The following table presents the density and maximum zone-centre phonon frequency without LO shift of 8 crystals of two elements, as calculated with LAK using VASP.

```json
[
  {"crystal": "Rb2S (antifluorite)", "density (g/cm³)": 2.87, "max. phonon at Γ, no LO shift (cm⁻¹)": 155.0},
  {"crystal": "Rb2O (antifluorite)", "density (g/cm³)": 3.96, "max. phonon at Γ, no LO shift (cm⁻¹)": 185.6},
  {"crystal": "TaB2 (P6/mmm)", "density (g/cm³)": 12.04, "max. phonon at Γ, no LO shift (cm⁻¹)": 797.2},
  {"crystal": "Rb2Se (antifluorite)", "density (g/cm³)": 3.17, "max. phonon at Γ, no LO shift (cm⁻¹)": 106.1},
  {"crystal": "GaSb (zinc blende)", "density (g/cm³)": 5.19, "max. phonon at Γ, no LO shift (cm⁻¹)": 236.5},
  {"crystal": "OsSi (CsCl type)", "density (g/cm³)": 14.18, "max. phonon at Γ, no LO shift (cm⁻¹)": 236.8},
  {"crystal": "AlSb (zinc blende)", "density (g/cm³)": 4.01, "max. phonon at Γ, no LO shift (cm⁻¹)": 317.2},
  {"crystal": "RuSi (CsCl type)", "density (g/cm³)": 8.53, "max. phonon at Γ, no LO shift (cm⁻¹)": 239.8}
]
```

Of all the entries, OsSi shows the highest density (14.18 g/cm³), while Rb2S shows the lowest density (2.87 g/cm³). In general, the density tends to be higher where the maximum zone-centre phonon frequency without LO shift is higher. One deviation concerns AlSb and OsSi. The maximum zone-centre phonon frequency without LO shift is higher for AlSb, at 317.2 cm⁻¹ against 236.8 cm⁻¹, but the density of AlSb, 4.01 g/cm³, is lower than that of OsSi, 14.18 g/cm³. On average, the density is 3.33 g/cm³ for the 3 crystals that contain rubidium and 8.79 g/cm³ for the others.